### Computed band gap and mean nearest-neighbour distance for crystals that contain potassium

The table below lists the band gap and mean nearest-neighbour distance of 16 crystals that contain potassium. I calculated all values with PBE in SIESTA 5.4.2. I keep in mind that PBE usually gives band gaps smaller than those measured.

| crystal | structure | band gap (eV) | mean nearest-neighbour distance (Å) |
|---|---|---|---|
| KCl | rock salt | 5.1 | 3.19 |
| KNa2ScF6 | Fm-3m | 5.1 | 2.29 |
| K4NaCl5 | R-3m | 5.0 | 3.11 |
| KNbO3 | R-3 | 3.8 | 2.07 |
| CsK2ScV2O8 | P-3m1 | 3.0 | 2.00 |
| K3NaCr2O8 | P-3m1 | 3.0 | 1.94 |
| KLiS | P6_3/mmc | 2.8 | 2.74 |
| K2SnCl6 | P4/mnc | 2.3 | 2.67 |
| KYS2 | R-3m | 2.3 | 2.88 |
| K2TiCl6 | Fm-3m | 2.0 | 2.61 |
| KTlF3 | Fm-3m | 1.6 | 2.49 |
| KLiTa2S6 | R3 | 0.9 | 2.42 |
| K2GeBr6 | P4/mnc | 0.8 | 2.74 |
| K2Be2BiAs | P-6m2 | 0.3 | 2.75 |
| K2ZrWO6 | P4/mmm | 0.0 | 2.15 |
| KCoF3 | P4/mmm | 0.0 | 2.22 |

Knowing the mean nearest-neighbour distance of a crystal in this table tells me little about its band gap.